Table of surface energy and net spin moment per atom for films that contain oxygen

The table below lists the surface energy and net spin moment per atom of 10 films that contain oxygen, as calculated with LDA in VASP 6.6.1.

```
crystal           crystal structure    film  surface energy (J/m²)  net moment per atom (μB)
MoSnO4(100)                    Cmmm  13.2 Å                   0.82                       0.2
NiWO4(001)                     P2/c   7.3 Å                   1.67                       0.3
NaFeO2(11-20)                  R-3m   5.7 Å                   1.45                       0.5
TiVO4(010)                     Cmmm  12.9 Å                   0.64                       0.2
Gd2O3(0001)                   P-3m1   5.8 Å                   1.05                       2.8
MnMoO4(001)                    P2/c   7.1 Å                   1.54                       0.5
LaNdO3(11-20)                  P3m1   3.8 Å                   1.09                       0.6
PrClO(100)                   P4/nmm   3.9 Å                   0.64                       0.7
RbFeMo2O8(10-10)              P-3m1   9.7 Å                   1.81                       0.2
Li2FeNiO4(100)                I-4m2   5.9 Å                   0.84                       0.4
```

Knowing the surface energy of a crystal in this table gave little indication of its net spin moment per atom.